### Table of band gap and effective electron mass for crystals that contain tin

For 10 crystals that contain tin, the band gap and effective electron mass were calculated with PBE using VASP 6.6.1, and the results are collected in the following table. Measured band gaps are usually larger than those calculated with PBE.

\begin{tabular}{lrrr}
\hline
crystal & structure & band gap (eV) & electron mass (mₑ) \\
\hline
SiSn3O8 & P2/m & 1.1 & 0.21 \\
CdSn4Te2S3 & R3m & 0.3 & 0.22 \\
HfGe2SnO6 & P4/mmm & 1.4 & 0.30 \\
K2La2Sn3O10 & I4/mmm & 1.5 & 0.32 \\
Sn4Se5S3 & Cm & 0.4 & 0.34 \\
Si7SnC8 & Pm & 1.5 & 0.36 \\
Cs4SnO4 & C2/c & 2.3 & 0.38 \\
Cs2SnI3BrCl2 & Cm & 0.7 & 0.38 \\
Rb4SnS4 & P-43m & 1.9 & 0.42 \\
ZrSi2SnO8 & P1 & 3.3 & 1.04 \\
\hline
\end{tabular}

A larger band gap usually goes together with a larger effective electron mass in this table. Not every pair follows this rule. With 1.5 eV against 0.7 eV, K2La2Sn3O10 has a larger band gap than Cs2SnI3BrCl2, but its effective electron mass is smaller: 0.32 mₑ compared with 0.38 mₑ. In this set, ZrSi2SnO8 stands at the top in effective electron mass, with 1.04 mₑ, and SiSn3O8 at the bottom, with 0.21 mₑ.